Point defects in crystals that contain gallium: maximum atomic spin moment and gap between filled and empty levels

This table covers 8 point defects in crystals that contain gallium. Listed are maximum atomic spin moment and gap between filled and empty levels, calculated at the HSE06+D3(BJ) level with VASP. Geometries come from an earlier relaxation with PBEsol.

```
crystal	crystal structure	defect	max. spin moment of an atom (μB)	gap between filled and empty levels (eV)
GaInN2	P3m1	In vacancy (site 1 of 2), cell of 31 atoms	0.507	0.441
GaIn3N4	P3m1	In vacancy (site 1 of 3), cell of 31 atoms	0.558	0.925
AlGaInP3	P3m1	Si-doped, cell of 36 atoms	0.074	0.000
Ga2In2TeSe3	–	8.33% As, sheet	0.151	0.315
Ga2SeS	–	Ga vacancy (next to 1 Ga and 3 S), sheet, cell of 35 atoms	0.123	0.355
GaAlAs2	R3m	As interstitial, cell of 29 atoms	0.172	0.655
Al3GaO6	R3	Pb-doped, cell of 40 atoms	0.310	1.219
GaSe	–	Sn-doped, sheet, cell of 36 atoms	0.161	0.365
```

Gap between filled and empty levels and maximum atomic spin moment tend to rise together: where gap between filled and empty levels is larger, maximum atomic spin moment is usually larger. The Ga vacancy in Ga2SeS and Ga2In2TeSe3 with 8.33% As do not fit this pattern. Gap between filled and empty levels is larger for the Ga vacancy in Ga2SeS (0.355 eV against 0.315 eV), while its maximum atomic spin moment is smaller (0.123 μB against 0.151 μB).